Below are calculated volume per atom, Poisson's ratio and longitudinal speed of sound for 9 crystals with the zinc-blende structure. The calculations used Stillinger-Weber and ran in LAMMPS 22 Jul 2025.

```
crystal	volume per atom (Å³)	Poisson's ratio	longitudinal speed of sound (km/s)
ZnSe	22.77	0.3118	4.32
HgSe	28.15	0.3375	3.05
HgTe	33.70	0.3469	2.76
ZnTe	28.39	0.3270	3.71
CdSe	27.68	0.2556	4.07
HgS	25.13	0.3421	3.62
ZnS	19.75	0.3734	5.14
CdS	24.83	0.2221	4.91
GaN	11.48	0.2809	7.57
```

In most cases, the crystal with the higher longitudinal speed of sound has the smaller volume per atom. The tendency does not hold for ZnTe and HgSe. With 3.71 km/s against 3.05 km/s, ZnTe has the higher longitudinal speed of sound, but with 28.39 Å³ against 28.15 Å³, its volume per atom is larger. The 3 crystals that contain mercury have a mean volume per atom of 28.99 Å³. The others average 22.48 Å³.